Density of states near the Fermi level and volume per atom computed for crystals of two elements

Values of density of states near the Fermi level and volume per atom for 10 crystals of two elements follow. They were calculated with PBEsol in SIESTA.

| crystal | DOS within 0.2 eV of the Fermi level (states/eV per atom) | volume per atom (Å³) |
|---|---|---|
| Al6Ni (R-3m) | 0.399 | 15.02 |
| Pb5As (R32) | 0.526 | 28.67 |
| InP (I4/mcm) | 0.553 | 20.53 |
| LuN (rock salt) | 0.050 | 13.02 |
| Nb3Pd (Cmmm) | 0.822 | 16.71 |
| BiS (rock salt) | 0.743 | 25.71 |
| TiSi (rock salt) | 0.300 | 16.04 |
| MoAs2 (C2/m) | 0.371 | 16.91 |
| Co2Ni (CdI2 type) | 0.936 | 10.41 |
| FeB (Pnma) | 0.786 | 7.79 |

At 28.67 Å³, the volume per atom of Pb5As is the largest volume per atom in the table. At 7.79 Å³, that of FeB is the smallest volume per atom. The volume per atom does not follow the density of states near the Fermi level in any clear way here.